For 7 crystals that contain zinc, the formation energy, density of states near the Fermi level and mean nearest-neighbour distance were calculated in the unnamed code at the rVV10 level and are listed below. The mean atomic mass is not a calculated result. It follows directly from the formula.

```
crystal           mean atomic mass (u)  formation energy (eV/atom)  DOS within 0.2 eV of the Fermi level (states/eV per atom)  mean nearest-neighbour distance (Å)
ZnGeSe2 (P4mm)                   73.99                       -0.09                                                       0.25                                2.605
ZnCuO2 (Pmma)                    40.23                       -0.82                                                       0.37                                1.980
ZnCuO2 (P4mm)                    40.23                       -0.85                                                       0.24                                1.985
ZnCd3O4 (I4mm)                   58.33                       -0.96                                                       0.11                                2.127
ZnCuO2 (P2_1/m)                  40.23                       -1.02                                                       0.23                                1.951
ZnGeO2 (P4/nmm)                  42.50                       -1.18                                                       0.14                                2.042
ZnSiGe2O5 (P3m1)                 35.41                       -1.41                                                       0.12                                1.941
```

By and large, formation energy increases along with density of states near the Fermi level across these crystals. Compare ZnGeO2 with ZnCd3O4. The density of states near the Fermi level of ZnGeO2 is higher (0.14 states/eV per atom against 0.11 states/eV per atom), yet its formation energy (-1.18 eV/atom) is lower than that of ZnCd3O4 (-0.96 eV/atom). Splitting the table, the 3 crystals that contain copper average 0.28 states/eV per atom in density of states near the Fermi level, while the remaining ones average 0.15 states/eV per atom.